## Exercise: Debye temperature, volume per atom and longitudinal speed of sound of crystals that contain oxygen

The table lists 15 crystals that contain oxygen together with their Debye temperature, volume per atom and longitudinal speed of sound. All values were calculated with SevenNet-l3i5 in SevenNet.

| crystal | structure | elastic Debye temperature (K) | volume per atom (Å³) | longitudinal speed of sound (km/s) |
|---|---|---|---|---|
| VMnO4 | Cmmm | 628 | 10.0 | 8.15 |
| MgTiSnO5 | Cmc2_1 | 524 | 12.6 | 7.05 |
| Ce2TiAlO6 | P4/mmm | 556 | 11.5 | 6.88 |
| YGa2InO6 | R3 | 461 | 12.0 | 6.36 |
| SrAl2Ge2O8 | P-3 | 423 | 15.1 | 6.01 |
| CaSn2PbO6 | P4/mmm | 460 | 13.7 | 5.96 |
| MgZn2CdO4 | P3m1 | 366 | 13.4 | 5.59 |
| TiSnPb2O6 | P4/mmm | 428 | 13.3 | 5.53 |
| Sr2CaMgC4O12 | Pm | 397 | 12.2 | 5.52 |
| NiBiO3 | cubic perovskite | 410 | 11.0 | 5.33 |
| Zn3CuO4 | Cm | 311 | 12.3 | 5.31 |
| La2O3 | P-4m2 | 318 | 18.8 | 5.08 |
| Na2MnZnO4 | P-6m2 | 352 | 13.3 | 5.00 |
| Ba2ZnWO6 | Fm-3m | 341 | 14.1 | 4.98 |
| Zn2CdNiO4 | Cm | 255 | 13.4 | 4.59 |

A tendency appears when we sort by the Debye temperature. As the Debye temperature becomes higher, the longitudinal speed of sound mostly becomes higher. NiBiO3 and MgZn2CdO4 run against this tendency. Although NiBiO3 has the higher Debye temperature (410 K, compared with 366 K for MgZn2CdO4), its longitudinal speed of sound of 5.33 km/s is lower than the 5.59 km/s of MgZn2CdO4.

We find the same kind of exception for Na2MnZnO4 and Zn3CuO4. Here Na2MnZnO4 has the higher Debye temperature, 352 K compared with 311 K. Its longitudinal speed of sound should then follow the tendency. Instead, the longitudinal speed of sound of Na2MnZnO4 is lower, at 5.00 km/s compared with 5.31 km/s for Zn3CuO4. Look at the column for the Debye temperature. Its largest entry, 628 K, is that of VMnO4. Its smallest entry, 255 K, is that of Zn2CdNiO4. Of the crystals in the table, 5 contain zinc. Their average Debye temperature is 325 K. For the remaining crystals the average is 460 K.